The table covers 17 crystals that contain aluminium. For each one it lists the density, mean nearest-neighbour distance and formation energy, as calculated in Quantum ESPRESSO 7.5 with LDA.

| crystal | density (g/cm³) | mean nearest-neighbour distance (Å) | formation energy (eV/atom) |
|---|---|---|---|
| Al3Cu2Pt (P4/mmm) | 8.524 | 2.57 | -0.4612 |
| Zr3Al3Cu2Pt (P-62m) | 7.717 | 2.58 | -0.6870 |
| Al2NiRh (P4/mmm) | 7.356 | 2.49 | -0.8756 |
| AlInO3 (R3c) | 6.364 | 1.92 | -2.6313 |
| ZrHfAl4C5 (R3m) | 5.724 | 2.07 | -0.4382 |
| Al2Pb (antifluorite) | 5.650 | 2.92 | 0.4546 |
| Ti5AlRuC3 (R3m) | 5.555 | 2.20 | -0.7565 |
| Sc2AlIn3N6 (P31m) | 5.510 | 2.00 | -1.0087 |
| Y2ScAlN4 (R-3m) | 5.410 | 2.24 | -1.8802 |
| Al3GaTe4 (I-42m) | 5.399 | 2.78 | -0.1182 |
| Al3In3Sb5P (P3m1) | 5.021 | 2.64 | -0.1024 |
| TiNbAl4 (Amm2) | 4.501 | 2.68 | -0.4139 |
| LaScAl4 (F-43m) | 4.158 | 2.90 | -0.4520 |
| AlB3N4 (P-43m) | 3.506 | 1.63 | -1.3198 |
| Al3PN2 (P3m1) | 3.002 | 1.95 | -1.0399 |
| Al4AsP3 (Amm2) | 2.779 | 2.36 | -0.5651 |
| AlP (zinc blende) | 2.401 | 2.35 | -0.6046 |

If we sort the table by mean nearest-neighbour distance, Al2Pb comes out on top with 2.92 Å and AlB3N4 at the bottom with 1.63 Å. You will see that mean nearest-neighbour distance and formation energy tend to rise together: where the mean nearest-neighbour distance is larger, the formation energy is mostly higher as well.

The tendency does not hold everywhere. Take Zr3Al3Cu2Pt and ZrHfAl4C5: Zr3Al3Cu2Pt has the larger mean nearest-neighbour distance, 2.58 Å against 2.07 Å, but its formation energy of -0.6870 eV/atom is lower than the -0.4382 eV/atom of ZrHfAl4C5. Take AlInO3 and Al3PN2. Their mean nearest-neighbour distances are close, 1.92 Å and 1.95 Å, while their formation energies are clearly apart, -2.6313 eV/atom and -1.0399 eV/atom.

As a rule, volumes from LDA are slightly smaller than measured, so the densities are slightly overestimated.